The values in the following table are the net spin moment per atom, volume per atom and density of 7 crystals of two elements. I obtained them from LDA calculations carried out in GPAW.

```json
[
  {"crystal": "AlFe3", "structure": "Cu3Au type", "net moment per atom (μB)": 1.52, "volume per atom (Å³)": 11.1, "density (g/cm³)": 7.3},
  {"crystal": "NiCu", "structure": "P3m1", "net moment per atom (μB)": 0.19, "volume per atom (Å³)": 10.5, "density (g/cm³)": 9.7},
  {"crystal": "Fe3Cu", "structure": "Cu3Au type", "net moment per atom (μB)": 1.32, "volume per atom (Å³)": 10.4, "density (g/cm³)": 9.2},
  {"crystal": "Cu2Cl3", "structure": "R-3c", "net moment per atom (μB)": 0.15, "volume per atom (Å³)": 16.9, "density (g/cm³)": 4.6},
  {"crystal": "YNi3", "structure": "Cu3Au type", "net moment per atom (μB)": 0.00, "volume per atom (Å³)": 13.1, "density (g/cm³)": 8.4},
  {"crystal": "AlFe", "structure": "CsCl type", "net moment per atom (μB)": 0.31, "volume per atom (Å³)": 11.2, "density (g/cm³)": 6.1},
  {"crystal": "Al2Co", "structure": "P-3m1", "net moment per atom (μB)": 0.07, "volume per atom (Å³)": 13.0, "density (g/cm³)": 4.8}
]
```

Where one crystal has a higher density than another, its volume per atom is usually smaller. The tendency does not hold for YNi3 and AlFe: with 8.4 g/cm³ the density of YNi3 is higher than the 6.1 g/cm³ of AlFe, while the volume per atom of YNi3, 13.1 Å³, is larger than that of AlFe, 11.2 Å³. I attribute the higher density of YNi3 entirely to atomic mass. Its atoms average 66.2 u, while those of AlFe average 41.4 u, so YNi3 is denser even with more volume per atom. A mean density of 6.1 g/cm³ for the 3 crystals that contain aluminium stands against a mean of 8.0 g/cm³ for all others.